The values in the table were not taken from experiment but calculated with r2SCAN in the unnamed plane-wave code: they gave the volume per atom, band gap and density of 8 crystals of space group P1 that contain carbon.

```
crystal     volume per atom (Å³)  band gap (eV)  density (g/cm³)
Li2SeC2SN2                21.823            4.5             1.68
Si3CO8                    13.971            6.6             2.22
Si14Ge4SnC                19.929            0.5             3.39
B3PC6N2                    6.662            2.0             3.40
Si6GeSnC4                 13.690            0.0             4.12
TiTaNbCN2                 11.333            0.0             8.83
Ta5NbC2N                  13.640            0.0            14.01
Ta5NbCN2                  13.450            0.0            14.23
```

When the crystals were compared by density and by band gap, a higher density was mostly matched by a smaller band gap. This did not hold for Si3CO8 and Li2SeC2SN2. Although the density was higher for Si3CO8 (2.22 g/cm³) than for Li2SeC2SN2 (1.68 g/cm³), the band gap of Si3CO8 (6.6 eV) was larger than that of Li2SeC2SN2 (4.5 eV). Averaged over the 3 crystals that contain niobium, the band gap was 0.0 eV. The remaining crystals averaged 2.7 eV.